Point defects in crystals that contain tellurium compared by defect formation energy, maximum shift of a host atom and outward shift of the neighbours

For 11 point defects in crystals that contain tellurium, the table gives the defect formation energy, maximum shift of a host atom and outward shift of the neighbours as calculated with SevenNet-0 in SevenNet.

```
crystal,crystal structure,defect,defect formation energy (eV),max. shift of a host atom (Å),mean outward shift of neighbours (Å)
HgZnTe2,P3m1,"Te vacancy (site 3 of 6), cell of 35 atoms",1.4,0.87,-0.446
ZnCd5Te3Se3,Cm,"Cd vacancy (site 1 of 5), cell of 35 atoms",1.8,0.44,-0.176
SnTe,rock salt,"Sn-on-Te antisite, cell of 32 atoms",1.5,0.07,-0.068
BiSbTe2Se,–,"Te-on-Bi antisite, sheet, cell of 20 atoms",0.9,0.17,0.014
Ca4Te3Se,Pm-3m,"Ca vacancy (next to 6 Te), cell of 31 atoms",3.8,0.05,0.016
ScSbTe2Se,–,"Te-on-Se antisite, sheet, cell of 35 atoms",0.1,0.04,0.023
PbTe,rock salt,"Te vacancy, cell of 31 atoms",1.3,0.10,0.095
Bi2Sb2Te5Se,Cm,"Te vacancy (site 3 of 5), cell of 29 atoms",0.8,0.23,0.191
MoTe2,–,"Te-on-Mo antisite, sheet, cell of 36 atoms",0.5,0.53,0.302
NiTe2,CdI2 type,"Te-on-Ni antisite, cell of 27 atoms",1.9,0.37,0.355
ZnHg2TeS2,Imm2,"Te-on-Zn antisite, cell of 30 atoms",1.7,0.49,0.482
```

With 0.482 Å, the Te-on-Zn antisite in ZnHg2TeS2 tops the table in outward shift of the neighbours, and the Te vacancy in HgZnTe2 comes last with -0.446 Å. We find no clear connection between the maximum shift of a host atom and the outward shift of the neighbours of these crystals. The energies given here are for neutral defects, with the pure elements as the source and sink of atoms.